The values in the table come from PBE calculations in Quantum ESPRESSO and give the substitution energy and distance to the site's neighbours of 12 zirconium-doped crystals.

| crystal | crystal structure | defect | substitution energy (eV) | mean distance to neighbours (Å) |
|---|---|---|---|---|
| GeSe2 | – | Zr-doped, sheet, cell of 36 atoms | −3.05 | 2.7118 |
| Ta | bcc | Zr-doped, cell of 32 atoms | 0.52 | 2.9224 |
| ScPt3 | Cu3Au type | Zr-doped, cell of 32 atoms | −0.19 | 2.8346 |
| Hf2SiGeO8 | I-4 | Zr-doped, cell of 24 atoms | 0.33 | 2.2277 |
| Nb6AsP5 | Cm | Zr-doped, cell of 36 atoms | −0.34 | 2.6213 |
| Hf3TiN4 | Pm-3m | Zr-doped, cell of 32 atoms | −0.11 | 2.3058 |
| NbNiSi | half-Heusler | Zr-doped, cell of 24 atoms | −1.40 | 2.5057 |
| Ta3NbN4 | Pmm2 | Zr-doped, cell of 32 atoms | −0.20 | 2.2866 |
| TaB2 | P6/mmm | Zr-doped, +0.75% biaxial strain in the (0001) plane, cell of 24 atoms | −1.17 | 2.4713 |
| NbN | NiAs type | Zr-doped, cell of 36 atoms | −1.04 | 2.2586 |
| HfWCN | P3m1 | Zr-doped, cell of 36 atoms | 0.03 | 2.3460 |
| YTaO4 | P2/c | Zr-doped, cell of 24 atoms | 2.49 | 2.2939 |

The distance to the site's neighbours ranges from 2.2277 Å for Zr-doped Hf2SiGeO8 to 2.9224 Å for Zr-doped Ta. Across the table, the substitution energy gives no clear indication of the distance to the site's neighbours. The 4 crystals that contain nitrogen have a mean distance to the site's neighbours of 2.2992 Å, the others a mean of 2.5736 Å. Each defect is neutral, and its energy counts the atoms it adds or removes against the pure elements.